## Computed density, volume per atom and c-axis Drude plasma energy for crystals that contain niobium

For 10 crystals that contain niobium, we calculated the density, volume per atom and c-axis Drude plasma energy. The calculations used PBEsol and were carried out in VASP. No calculation was needed for the mean atomic mass. The chemical formula fixes it.

```
crystal   structure  density (g/cm³)  mean atomic mass (u)  volume per atom (Å³)  c-axis Drude plasma energy (eV)
NbSiC2         P3m1             4.98                  36.3                 12.10                            4.568
NbC2         P6/mmm             7.40                  39.0                  8.75                           10.507
TiNb2CN2      P-3m1             7.36                  45.6                 10.30                            7.571
Nb2VN3        P-6m2             7.77                  46.5                  9.94                            1.317
TiNbSi         P3m1             5.58                  56.3                 16.75                            4.526
NbSiAs       P4/nmm             6.84                  65.3                 15.85                            1.933
NbRuN        P4/nmm             9.28                  69.3                 12.40                            2.717
NbWGe4       P4/mmm            10.20                  94.5                 15.39                            2.667
Ta2Nb2CN       P3m1            11.75                  95.6                 13.52                            5.356
TaNb3        P4/mmm            10.90                 114.9                 17.51                            8.833
```

For this set of crystals, the density does not track the c-axis Drude plasma energy. Split the table in two. The 4 crystals that contain carbon average 7.000 eV in c-axis Drude plasma energy, and the remaining ones average 3.665 eV. At the top of the c-axis Drude plasma energy scale sits NbC2, with 10.507 eV. At the bottom sits Nb2VN3, with 1.317 eV.